Results for crystals of space group Pmmm that contain oxygen: band gap, lattice parameter a and formation energy

Using r2SCAN in the unnamed plane-wave code, we computed the band gap, lattice parameter a and formation energy of 11 crystals of space group Pmmm that contain oxygen. The table summarizes these results.

```
crystal,band gap (eV),a (Å),formation energy (eV/atom)
BaSrZrNbO6,0.00,4.121,-3.31
BaSrTiNbO6,0.00,4.018,-3.28
Ba2YCu3O7,0.00,3.811,-2.05
Ba2ScCu3O7,0.00,3.743,-1.99
Zr3SiO8,1.92,3.647,-3.09
Zr3NbO8,0.00,3.583,-3.38
Na3InO2,0.00,3.367,-1.03
ZrHfTa2O8,0.00,3.122,-3.21
ZrHfTi2O8,2.27,3.111,-3.46
TiSnO4,2.23,3.076,-2.56
Mg3ZnO4,3.76,2.988,-2.61
```

In most cases, the crystals with a larger lattice parameter a have a smaller band gap. Zr3SiO8 and ZrHfTa2O8 run against this trend. Zr3SiO8 has the larger lattice parameter a (3.647 Å against 3.122 Å). Yet its band gap is larger (1.92 eV against 0.00 eV). The mean lattice parameter a is 3.923 Å over the 4 crystals that contain barium. It is 3.271 Å over the remaining crystals.

These calculations do not show whether all of these crystals can be made. Some exist only on paper.